### The gap between filled and empty levels, distance to the site's neighbours and maximum atomic spin moment of point defects in crystals that contain fluorine from calculation

Calculations with PBE in the unnamed plane-wave code gave the gap between filled and empty levels, distance to the site's neighbours and maximum atomic spin moment for 17 point defects in crystals that contain fluorine, which are tabulated below.

\begin{tabular}{lrrrrr}
\hline
crystal & crystal structure & defect & gap between filled and empty levels (eV) & mean distance to neighbours (Å) & max. spin moment of an atom (μB) \\
\hline
Cs3AlF6 & Fm-3m & O-doped, cell of 40 atoms & 0.00 & 1.8829 & 0.7 \\
Cs2YAgF6 & Fm-3m & Cd-doped, cell of 40 atoms & 0.07 & 2.5460 & 0.3 \\
ZrSeF2 & P4/mmm & Nb-doped, cell of 32 atoms & 0.00 & 2.0967 & 0.5 \\
CaClF & P6\_3/mmc & Sc-doped, cell of 24 atoms & 0.35 & 2.1360 & 0.5 \\
BaIF & P4/nmm & S-doped, cell of 24 atoms & 0.50 & 3.9678 & 0.8 \\
CdSnF6 & R-3 & Ga-doped, +3\% biaxial strain in the (0001) plane, cell of 32 atoms & 0.00 & 1.9205 & 0.1 \\
KAlF4 & I-4m2 & Pb-doped, cell of 48 atoms & 0.00 & 2.9600 & 0.3 \\
LiF & rock salt & S-doped, cell of 54 atoms & 0.00 & 2.2908 & 0.5 \\
AgHF2 & R-3m & S-doped, cell of 32 atoms & 0.00 & 1.7459 & 0.1 \\
Ca3PbF8 & P4/mmm & Au-doped, cell of 48 atoms & 0.00 & 2.4559 & 0.6 \\
Pb2BrClF2 & P4mm & O-doped, cell of 24 atoms & 0.32 & 2.9074 & 0.4 \\
ZrZnF6 & Fm-3m & 4.17\% O & 0.00 & 2.0322 & 0.8 \\
Sc2Br3F3 & – & Te-doped, sheet, cell of 32 atoms & 0.67 & 3.0344 & 0.4 \\
ZrNiF6 & Fm-3m & Al-doped, cell of 32 atoms & 0.00 & 1.8488 & 1.5 \\
KZnF3 & cubic perovskite & Cu-doped, cell of 40 atoms & 0.00 & 2.0650 & 0.7 \\
Cs2RbF3 & Fmmm & Se-doped, −1.2\% biaxial strain in the (110) plane, cell of 30 atoms & 0.45 & 3.3103 & 0.7 \\
Cs2Tl2Cl3F3 & R3m & Si-doped, cell of 30 atoms & 0.33 & 2.1421 & 0.2 \\
\hline
\end{tabular}

Among these crystals, the distance to the site's neighbours was largest for S-doped BaIF, with 3.9678 Å, and smallest for S-doped AgHF2, with 1.7459 Å. In general, a larger gap between filled and empty levels went together with a larger distance to the site's neighbours, although not in every case. The tendency did not hold for Sc-doped CaClF compared with Pb-doped KAlF4: with a larger gap between filled and empty levels (0.35 eV against 0.00 eV), Sc-doped CaClF had a smaller distance to the site's neighbours, 2.1360 Å against 2.9600 Å.